### Minimum direct gap, mean nearest-neighbour distance and formation energy for a set of crystals that contain niobium: calculated values

The table below lists the minimum direct gap, mean nearest-neighbour distance and formation energy of 10 crystals that contain niobium, calculated with r2SCAN in the unnamed code. It should be borne in mind that these calculations do not show whether every crystal listed can be made. Some are known only as hypothetical structures.

```
crystal         structure  minimum direct gap (eV)  mean nearest-neighbour distance (Å)  formation energy (eV/atom)
LuNbO4             I4_1/a                    4.298                                1.944                     -3.4286
Ba2ScNbO6          P4/mmm                    1.082                                2.172                     -3.3696
BaCa3Nb2Al2O12       I4mm                    1.346                                2.057                     -3.1837
LuNbSiGeO8          I-4m2                    3.481                                1.756                     -2.8473
ScNbSiGeO8          I-4m2                    3.765                                1.744                     -2.8258
BaNb2Al2Pb3O12       I4mm                    1.426                                2.094                     -2.5593
LiNbSbHO6              R3                    3.633                                1.745                     -1.8842
NbPb2BiO6            Amm2                    2.210                                2.064                     -1.7842
TaNbSe5                P1                    0.410                                2.518                     -0.6069
NbCuN2               R-3m                    0.777                                1.901                     -0.5824
```

The largest mean nearest-neighbour distance in the table belongs to TaNbSe5 (2.518 Å), the smallest to ScNbSiGeO8 (1.744 Å). In general, the minimum direct gap is smaller where the mean nearest-neighbour distance is larger, with some exceptions. The tendency does not hold for BaNb2Al2Pb3O12 and NbCuN2: with 2.094 Å the mean nearest-neighbour distance of BaNb2Al2Pb3O12 is larger than the 1.901 Å of NbCuN2, while the minimum direct gap of BaNb2Al2Pb3O12, 1.426 eV, is larger than that of NbCuN2, 0.777 eV.